Density and volume per atom across crystals with the rock-salt structure

For 8 crystals with the rock-salt structure we have calculated the density and volume per atom with PBEsol, and the runs were done in the unnamed code. The results are tabulated below. The mean atomic mass is not a calculated result. It follows directly from the formula.

```
crystal  mean atomic mass (u)  density (g/cm³)  volume per atom (Å³)
TiAl                       37              3.5                 17.89
BaO                        77              6.2                 20.69
KI                         83              3.2                 42.98
ZrB                        51              5.9                 14.37
CrGe                       62              6.9                 15.01
WTe                       156             12.0                 21.55
MoBi                      152             11.5                 22.05
YTe                       108              6.4                 28.09
```

Taken across the table, the crystals with the higher mean atomic mass mostly show the larger volume per atom too. WTe goes against this: its mean atomic mass is higher than that of KI (156 u against 83 u), yet its volume per atom is smaller (21.55 Å³ against 42.98 Å³). Volume per atom runs from 14.37 Å³ for ZrB up to 42.98 Å³ for KI.